**Films with (010) faces: minimum direct gap and electron affinity**

The table below lists the minimum direct gap and electron affinity of 11 films with (010) faces, all calculated with PBEsol in Quantum ESPRESSO 7.5. Before these calculations, the structures had been relaxed with a different method, PBE.

| crystal | crystal structure | film | minimum direct gap (eV) | electron affinity (eV) |
|---|---|---|---|---|
| ZnHg2Te3(010) | Imm2 | 13.8 Å | 0.49 | 4.5 |
| Cd3Te2Se(010) | Imm2 | 20.6 Å | 0.78 | 4.6 |
| Nb2Se3(010) | P2_1/m | 5.2 Å | 0.29 | 4.5 |
| Ga3SbP2(010) | Imm2 | 12.2 Å | 0.64 | 4.1 |
| La2YSc2InN6(010) | – | 7 Å, La at the surface | 0.42 | 1.7 |
| SiGeO4(010) | Cmmm | 6.2 Å | 2.28 | 5.7 |
| In3SbP2(010) | Imm2 | 13.1 Å | 0.36 | 4.3 |
| ZrO2(010) | – | 8 Å, Zr at the surface | 2.15 | 1.6 |
| AlGaInP3(010) | Imm2 | 8.0 Å | 1.50 | 4.2 |
| Ge2TeS(010) | Cm | 4.0 Å | 1.22 | 4.0 |
| GaInN2(010) | Pmc2_1 | 17.7 Å | 0.42 | 4.8 |

Sorting by minimum direct gap doesn't put the electron affinity values in any recognisable order for this table. Of all the entries, ZrO2(010) has the smallest electron affinity (1.6 eV), while SiGeO4(010) has the largest (5.7 eV).